## Crystals that contain sulfur and their Young's modulus, bulk modulus and mean nearest-neighbour distance

This table collects calculated Young's modulus, bulk modulus and mean nearest-neighbour distance for 12 crystals that contain sulfur, obtained with PBEsol as implemented in VASP.

| crystal | structure | Young's modulus (GPa) | bulk modulus (GPa) | mean nearest-neighbour distance (Å) |
|---|---|---|---|---|
| CaSn3SeS3 | P4/mmm | 80 | 60 | 2.8892 |
| HgPbS2 | P4/mmm | 67 | 66 | 2.8321 |
| CdSnS2 | R-3m | 74 | 72 | 2.7630 |
| Mg5Se4S | Immm | 113 | 68 | 2.6724 |
| Sc2AsS | R-3m | 158 | 99 | 2.6369 |
| Mg3ZnS4 | Pm-3m | 134 | 83 | 2.5704 |
| HfSnS4 | Pc | 105 | 87 | 2.5334 |
| Mg2Hg2SeS3 | P3m1 | 43 | 55 | 2.5092 |
| Zn5TeSe2S2 | I-4m2 | 76 | 66 | 2.4108 |
| Ga4Te2SeS3 | Cm | 46 | 27 | 2.3634 |
| RbAg2PS4 | I-42m | 38 | 46 | 2.3247 |
| LiSiBS4 | I-4 | 64 | 48 | 2.0263 |

On the whole, the Young's modulus follows the bulk modulus, with a higher bulk modulus usually accompanied by a higher Young's modulus. Compared with CaSn3SeS3, CdSnS2 has the higher bulk modulus (72 GPa against 60 GPa), but its Young's modulus, 74 GPa, is lower than the 80 GPa of CaSn3SeS3. Of all entries, Sc2AsS has the highest bulk modulus (99 GPa) and Ga4Te2SeS3 the lowest (27 GPa).

Calculations of this kind do not show whether all of these crystals can be made. Some of them exist only on paper.